Surface energy and work function of films with (11-20) faces

Calculations with PBE in GPAW give the surface energy and work function shown here. The set holds 13 films with (11-20) faces.

| crystal | crystal structure | film | surface energy (J/m²) | work function (eV) |
|---|---|---|---|---|
| ZrWC(11-20) | P3m1 | 4.7 Å | 2.561 | 3.332 |
| TaNbC2(11-20) | P-6m2 | 9.3 Å | 2.234 | 4.073 |
| CuPt(11-20) | R-3m | 9.6 Å | 1.837 | 4.836 |
| InNiCu(11-20) | P3m1 | 10.6 Å | 1.082 | 4.456 |
| AuPdSn2(11-20) | P-3m1 | 8.5 Å | 0.775 | 4.421 |
| SiGe4C3(11-20) | P3m1 | 8.4 Å | 0.697 | 4.499 |
| LuSi2(11-20) | P6/mmm | 6.1 Å | 0.618 | 4.082 |
| Mn2BiSb(11-20) | P-6m2 | 4.2 Å | 0.611 | 4.316 |
| MnBi(11-20) | NiAs type | 4.3 Å | 0.565 | 4.184 |
| CaMg(11-20) | R-3m | 14.8 Å | 0.484 | 2.726 |
| GaAg2Sn(11-20) | P-6m2 | 9.7 Å | 0.326 | 4.154 |
| InBi(11-20) | NiAs type | 6.5 Å | 0.310 | 4.397 |
| TlBi2(11-20) | P6/mmm | 5.8 Å | 0.151 | 3.709 |

Compare work function with surface energy. No clear pattern emerges in this table.